Computed values of the minimum direct gaps are given for 11 crystals with the zinc-blende structure. We used PBEsol0 within PySCF. Structural relaxation preceded these calculations and used PBE. We list the mean atomic mass for reference. It derives from the formula, not from the calculations.

| crystal | mean atomic mass (u) | minimum direct gap (eV) |
|---|---|---|
| TiGe | 60.25 | 1.245 |
| GaSb | 95.74 | 0.844 |
| AlSb | 74.37 | 2.629 |
| ZnSe | 72.18 | 2.519 |
| HgTe | 164.09 | 0.499 |
| AlAs | 50.95 | 3.186 |
| GaN | 41.87 | 3.271 |
| SiSn | 73.40 | 1.917 |
| SiGe | 50.36 | 2.945 |
| InP | 72.90 | 1.707 |
| GaP | 50.35 | 2.973 |

GaN has the largest minimum direct gap in the table, at 3.271 eV. HgTe has the smallest, at 0.499 eV. We observe an inverse trend between the minimum direct gap and the mean atomic mass. Exceptions may occur. AlSb and TiGe form an exception. AlSb leads in minimum direct gap, with 2.629 eV against 1.245 eV. Its mean atomic mass is higher nonetheless, with 74.37 u against 60.25 u.